Using the unnamed code with PBEsol, we obtained the volume per atom, degree of spin polarisation near the Fermi level and maximum atomic spin moment of 6 crystals of two elements, listed below.

```
crystal   structure  volume per atom (Å³)  degree of spin polarisation (%)  max. spin moment of an atom (μB)
FeCo6          R-3m                10.521                               60                              2.25
MnZn3    Cu3Au type                12.955                               12                              2.55
ZrV            Cmmm                17.323                                3                              0.49
NiPt3          C2/c                14.055                               37                              0.83
FeNi3        I4/mmm                10.593                               67                              2.75
Gd2C           R-3m                22.664                                2                              7.08
```

The volume per atom ranges from 10.521 Å³ for FeCo6 to 22.664 Å³ for Gd2C. As a general tendency, the volume per atom is smaller in crystals whose degree of spin polarisation near the Fermi level is higher. The trend does not hold for NiPt3 and MnZn3. Although NiPt3 has the higher degree of spin polarisation near the Fermi level (37 % versus 12 %), its volume per atom of 14.055 Å³ is larger than the 12.955 Å³ of MnZn3.